Sheets that contain selenium: mean nearest-neighbour distance and energy above the bulk

The table below lists mean nearest-neighbour distance and energy above the bulk for 10 sheets that contain selenium, calculated with LDA in GPAW 26.7.0.

| crystal | form | mean nearest-neighbour distance (Å) | energy above the bulk (J/m²) |
|---|---|---|---|
| Al2SeS | 3 layers | 2.364 | 0.132 |
| GaSe | 2 layers | 2.429 | 0.144 |
| WSe2 | 3 layers | 2.507 | 0.201 |
| MoSe2 | single layer | 2.498 | 0.215 |
| WSeS | single layer | 2.426 | 0.222 |
| ZnSnSe2 | single layer | 2.518 | 0.242 |
| HfTeSe | 3 layers | 2.697 | 0.246 |
| TaSe2 | 5 layers | 2.567 | 0.246 |
| HfSe2 | 5 layers | 2.635 | 0.267 |
| TiSe2 | 3 layers | 2.512 | 0.345 |

- The highest energy above the bulk in the table belongs to TiSe2 (0.345 J/m²), the lowest to Al2SeS (0.132 J/m²).
- Sorting by energy above the bulk roughly sorts by mean nearest-neighbour distance as well, with a higher energy above the bulk usually meaning a larger mean nearest-neighbour distance.
- The tendency breaks for TiSe2 and HfTeSe. Although the energy above the bulk of TiSe2 (0.345 J/m²) is higher than that of HfTeSe (0.246 J/m²), the mean nearest-neighbour distance of TiSe2 (2.512 Å) is smaller than that of HfTeSe (2.697 Å).